Crystals of space group P4/mmm and their elastic constant C13, elastic constant C12 and minimum direct gap

Unnamed-code calculations with PBEsol supplied the elastic constant C13, elastic constant C12 and minimum direct gap of the 8 crystals of space group P4/mmm tabulated below.

| crystal | C13 (GPa) | C12 (GPa) | minimum direct gap (eV) |
|---|---|---|---|
| Li6BrClO2 | 32.91 | 34 | 4.5 |
| Sc2GaN3 | 130.02 | 74 | 0.2 |
| BaSn2PbO6 | 91.03 | 95 | 1.9 |
| CaTi2SnO6 | 114.69 | 115 | 1.7 |
| SrTi2PbO6 | 115.93 | 115 | 2.1 |
| SrTi2SnO6 | 116.15 | 116 | 1.6 |
| SrTi2GeO6 | 114.22 | 123 | 2.1 |
| Ce3ZrO8 | 113.14 | 187 | 2.0 |

Crystals with a larger minimum direct gap tend to have a lower elastic constant C13. Compared with BaSn2PbO6, SrTi2PbO6 has a larger minimum direct gap, 2.1 eV against 1.9 eV. Even so, its elastic constant C13 of 115.93 GPa is higher than that of BaSn2PbO6, 91.03 GPa. Between Sc2GaN3, at 0.2 eV, and Li6BrClO2, at 4.5 eV, lie all other minimum direct gaps of the table.